## Comparing volume per atom, formation energy and Fermi velocity in crystals of space group Cmmm

The table below collects the volume per atom, formation energy and Fermi velocity for 11 crystals of space group Cmmm, computed with r2SCAN-L in VASP 6.6.1. As for the mean atomic mass, that's read straight off the formula rather than computed.

| crystal | mean atomic mass (u) | volume per atom (Å³) | formation energy (eV/atom) | mean Fermi velocity (×10⁵ m/s) |
|---|---|---|---|---|
| VAl | 38.96 | 14.00 | −0.280 | 3.758 |
| VMo | 73.45 | 14.56 | −0.096 | 4.885 |
| HfMo2N | 96.10 | 14.62 | −0.490 | 3.486 |
| HfW2N | 140.04 | 14.73 | −0.341 | 3.443 |
| HfTi2N | 72.06 | 14.82 | −1.085 | 3.529 |
| Mo2SiGe | 73.15 | 15.07 | 0.177 | 5.008 |
| W2SiGe | 117.10 | 15.12 | 0.457 | 6.324 |
| Ti2SiGe | 49.11 | 15.32 | −0.425 | 3.285 |
| AuPt3 | 195.55 | 16.22 | 0.036 | 3.755 |
| Ta2SiGe | 115.65 | 16.31 | −0.066 | 7.374 |
| NbW | 138.37 | 16.92 | −0.046 | 6.705 |

If we look down the formation energy column, W2SiGe has the highest formation energy, 0.457 eV/atom, while HfTi2N has the lowest formation energy, −1.085 eV/atom. As a rough rule in this table, a higher formation energy goes along with a higher Fermi velocity, with some exceptions. Not every pair fits. With 0.177 eV/atom, Mo2SiGe has a higher formation energy than Ta2SiGe (−0.066 eV/atom), and still its Fermi velocity of 5.008 ×10⁵ m/s is lower than that of Ta2SiGe, 7.374 ×10⁵ m/s. If we take just the 3 crystals that contain hafnium, their formation energy averages −0.639 eV/atom, against −0.030 eV/atom for the other crystals.